Maximum shift of a host atom, outward shift of the neighbours and maximum gap near the Fermi level for a set of point defects in crystals that contain nitrogen

For 7 point defects in crystals that contain nitrogen, maximum shift of a host atom, outward shift of the neighbours and maximum gap near the Fermi level were calculated with r2SCAN using the unnamed plane-wave code. The results are given below.

| crystal | crystal structure | defect | max. shift of a host atom (Å) | mean outward shift of neighbours (Å) | max. gap near the Fermi level (eV) |
|---|---|---|---|---|---|
| AlN | wurtzite | N vacancy, cell of 47 atoms | 0.088 | −0.013 | 2.95 |
| GaAlN2 | R-3m | N vacancy, cell of 51 atoms | 0.103 | 0.025 | 2.55 |
| YSc2In2N5 | C2/m | Sc-on-In antisite, cell of 30 atoms | 0.082 | −0.053 | 1.74 |
| Th2SeN2 | I4/mmm | Se vacancy, cell of 24 atoms | 0.059 | −0.013 | 1.45 |
| ScInN2 | R-3m | N vacancy (next to 3 In and 3 Sc), cell of 31 atoms | 0.088 | 0.037 | 1.07 |
| Ga4P3N | P-4m2 | P-on-N antisite, cell of 32 atoms | 0.264 | 0.261 | 0.98 |
| YSc2InN4 | R3m | N vacancy (next to 3 Sc and 3 Y), cell of 31 atoms | 0.080 | 0.064 | 0.56 |

Crystals with a larger outward shift of the neighbours tend to have a smaller maximum gap near the Fermi level. The N vacancy in AlN and the Sc-on-In antisite in YSc2In2N5 do not follow this tendency. The N vacancy in AlN has the larger outward shift of the neighbours (−0.013 Å against −0.053 Å), but its maximum gap near the Fermi level is larger (2.95 eV against 1.74 eV). Of all entries, the P-on-N antisite in Ga4P3N shows the largest outward shift of the neighbours (0.261 Å) and the Sc-on-In antisite in YSc2In2N5 the smallest (−0.053 Å).